## Minimum direct gap and electron affinity computed for films that contain aluminium

Calculations with LAK in VASP were carried out for 10 films that contain aluminium, and the resulting minimum direct gap and electron affinity are tabulated below. All structures had been relaxed with PBE before the values were calculated.

```
crystal,crystal structure,film,minimum direct gap (eV),electron affinity (eV)
Al5B5As8P2(11-20),–,"9 Å, P at the surface",1.20,4.46
Al5AsP4(11-20),R3m,7.9 Å,2.08,4.11
AlInP2(11-20),R3m,8.1 Å,2.33,3.87
Al2O3(10-11),R-3c,7.9 Å,4.40,3.38
AlBN2(010),Cm,8.2 Å,2.45,2.58
ScAl2InN4(11-20),R-3m,6.2 Å,0.43,4.31
GaAlP2(11-20),R3m,9.7 Å,2.04,4.28
AlGaO3(100),C2/m,11.8 Å,3.81,3.43
Al2GaSb3(11-20),P3m1,8.8 Å,1.48,3.85
AlGaIn2As4(010),Cm,8.4 Å,1.58,3.77
```

The electron affinity mostly decreases as the minimum direct gap increases. An exception is Al5AsP4(11-20): its minimum direct gap is larger than that of Al2GaSb3(11-20) (2.08 eV against 1.48 eV), yet its electron affinity is larger (4.11 eV against 3.85 eV). Averaged over the 3 crystals that contain indium, the minimum direct gap is 1.45 eV. Over the other crystals it is 2.49 eV. Al2O3(10-11) has the largest minimum direct gap of the table, 4.40 eV, and ScAl2InN4(11-20) the smallest, 0.43 eV.